# Density, mean nearest-neighbour distance and minimum optical phonon frequency of crystals that contain cadmium

The density, mean nearest-neighbour distance and minimum optical phonon frequency of 9 crystals that contain cadmium follow. They were calculated with SevenNet 0.13.0, using SevenNet-l3i5. Unlike the other columns, the mean atomic mass follows from the formula.

\begin{tabular}{lrrrrr}
\hline
crystal & structure & density (g/cm³) & mean nearest-neighbour distance (Å) & min. optical phonon at Γ (cm⁻¹) & mean atomic mass (u) \\
\hline
Ca2CdNiO6 & P4/mmm & 4.55 & 2.0660 & -205.39 & 34.73 \\
Ca2ZnCdO4 & P4/mmm & 5.10 & 2.3432 & -180.04 & 40.24 \\
SrCdTeO & Cmcm & 5.79 & 2.5233 & -166.23 & 85.91 \\
SrCd2Sb2 & P-3m1 & 5.85 & 3.0201 & 38.10 & 111.19 \\
VAlCd4O8 & P2/m & 6.47 & 2.0218 & -195.34 & 46.83 \\
La2CdSiO6 & R-3 & 6.69 & 1.9922 & 103.83 & 51.43 \\
In8CdAu & C222 & 7.65 & 2.9034 & 21.28 & 122.79 \\
ZnCd3 & Cu3Au type & 8.00 & 3.0909 & 54.83 & 100.65 \\
Ta2CdO6 & P4\_2/mnm & 8.21 & 2.0333 & 39.43 & 63.37 \\
\hline
\end{tabular}

Of all entries, La2CdSiO6 has the highest minimum optical phonon frequency: 103.83 cm⁻¹. At the other end is Ca2CdNiO6, with -205.39 cm⁻¹. In most cases a higher minimum optical phonon frequency goes with a higher density. This is a tendency, not a law. An exception: SrCdTeO has a higher minimum optical phonon frequency than VAlCd4O8 (-166.23 cm⁻¹ against -195.34 cm⁻¹). Its density is lower all the same (5.79 g/cm³ against 6.47 g/cm³). The mean minimum optical phonon frequency is -100.62 cm⁻¹ for the 6 crystals that contain oxygen, and 38.07 cm⁻¹ for the rest. In this table a negative frequency stands for an imaginary one. An imaginary frequency means the structure is not stable in this form.